PET-OMat-S calculations in UPET gave the formation energy, transverse speed of sound, Poisson's ratio and longitudinal speed of sound listed here for 13 crystals of space group Cm that contain nitrogen.

```
crystal	formation energy (eV/atom)	transverse speed of sound (km/s)	Poisson's ratio	longitudinal speed of sound (km/s)
Al2Ga3Sb3N2	-0.1515	2.332	0.32	4.5
Ga4In2As3N3	-0.0991	2.675	0.29	4.9
Al3In3P2N4	-0.4017	2.971	0.33	5.9
ScGa2In3N6	-0.3896	3.245	0.30	6.0
Ta5NbN6	-1.1704	3.732	0.26	6.5
W5Mo3N8	-0.3662	3.786	0.26	6.6
Al4As2PN	-0.5673	3.842	0.26	6.7
Sc3AlGa2N6	-1.2148	3.623	0.31	6.9
ScAl3In2N6	-0.9246	3.931	0.29	7.3
Sc3GaInN5	-1.0926	4.401	0.25	7.6
Zr2Ti3MoN6	-1.5121	4.366	0.28	8.0
ScAl2GaN4	-1.2087	4.524	0.29	8.4
Sc3AlGaN5	-1.3772	4.768	0.26	8.4
```

The transverse speed of sound is highest for Sc3AlGaN5, at 4.768 km/s, and lowest for Al2Ga3Sb3N2, at 2.332 km/s. Crystals with a higher transverse speed of sound mostly have a higher longitudinal speed of sound as well. Compare W5Mo3N8 and Sc3AlGa2N6: the transverse speed of sound is 3.786 km/s against 3.623 km/s, so higher for W5Mo3N8, but the longitudinal speed of sound of W5Mo3N8, 6.6 km/s, is lower than the 6.9 km/s of Sc3AlGa2N6. The 6 crystals that contain scandium have a mean transverse speed of sound of 4.082 km/s, the others one of 3.386 km/s.

Such calculations cannot tell whether each of these crystals can be made. Some exist only on paper.